I used UPET with PET-OMat-S to calculate the density and volume per atom for 9 crystals with the zinc-blende structure. The table gives the values I obtained. I did not calculate the mean atomic mass, since it can be worked out from the chemical formula alone.

```
crystal  density (g/cm³)  volume per atom (Å³)  mean atomic mass (u)
PtSi               9.295                  19.9                 111.6
MoN                7.290                  12.5                  55.0
LuTe               6.509                  38.6                 151.3
AgTe               6.157                  31.8                 117.7
NiAs               6.022                  18.4                  66.8
CoGe               5.988                  18.2                  65.8
NiS                4.760                  15.8                  45.4
CrSe               4.430                  24.5                  65.5
CaTe               3.093                  45.0                  83.8
```

There is a rough trend in the table. The crystals with a larger volume per atom usually also have a higher mean atomic mass. An example that breaks the pattern is CrSe compared with NiAs. Its volume per atom (24.5 Å³) is larger than that of NiAs (18.4 Å³), and still its mean atomic mass (65.5 u) is lower than the 66.8 u of NiAs. For the 3 crystals that contain tellurium, I got a mean volume per atom of 38.5 Å³, compared with 18.2 Å³ for all other crystals in the table.